Calculated maximum shift of a host atom and defect formation energy of point defects in crystals that contain iodine

I ran r2SCAN calculations in the unnamed code for 13 point defects in crystals that contain iodine, and the table gives the resulting maximum shift of a host atom and defect formation energy.

| crystal | crystal structure | defect | max. shift of a host atom (Å) | defect formation energy (eV) |
|---|---|---|---|---|
| RbAuIBr2 | P-1 | Br vacancy (4-fold site), cell of 29 atoms | 3.308 | 1.37 |
| AgBiAsI | R3m | As vacancy, cell of 27 atoms | 0.992 | 1.07 |
| Rb2IBrO6 | R3m | O interstitial, cell of 31 atoms | 0.746 | 1.74 |
| Hg2AsI | R3m | I vacancy, cell of 27 atoms | 0.470 | 2.48 |
| MgHf2IN3 | P4/mmm | N interstitial, cell of 29 atoms | 0.457 | 1.88 |
| CaI2 | Pnnm | H interstitial, cell of 25 atoms | 0.405 | 2.19 |
| CsGeI3 | R3m | I vacancy, cell of 44 atoms | 0.381 | 2.46 |
| LaSc2S4I | P4/mmm | S vacancy, cell of 31 atoms | 0.350 | 3.43 |
| CsIO3 | R3m | O vacancy, cell of 34 atoms | 0.213 | 1.82 |
| Cs2SnI5Br | I4mm | I-on-Sn antisite, cell of 36 atoms | 0.203 | 3.67 |
| NaI | rock salt | Na vacancy, cell of 31 atoms | 0.055 | 4.08 |
| La2Al2I | P6_3/mmc | La vacancy, cell of 39 atoms | 0.037 | 2.81 |
| LaBi2IO4 | P4/mmm | I vacancy, cell of 31 atoms | 0.013 | 2.55 |

The I vacancy in LaBi2IO4 shows the smallest maximum shift of a host atom (0.013 Å), and the Br vacancy in RbAuIBr2 the largest (3.308 Å). The maximum shift of a host atom and the defect formation energy broadly move in opposite directions. Crystals with a larger maximum shift of a host atom mostly have a lower defect formation energy. An exception is the I vacancy in Hg2AsI: its maximum shift of a host atom (0.470 Å) is larger than that of the O vacancy in CsIO3 (0.213 Å), yet its defect formation energy (2.48 eV) is higher than that of the O vacancy in CsIO3 (1.82 eV). Only neutral defects are considered here, and the energies assume exchange of atoms with the pure elements.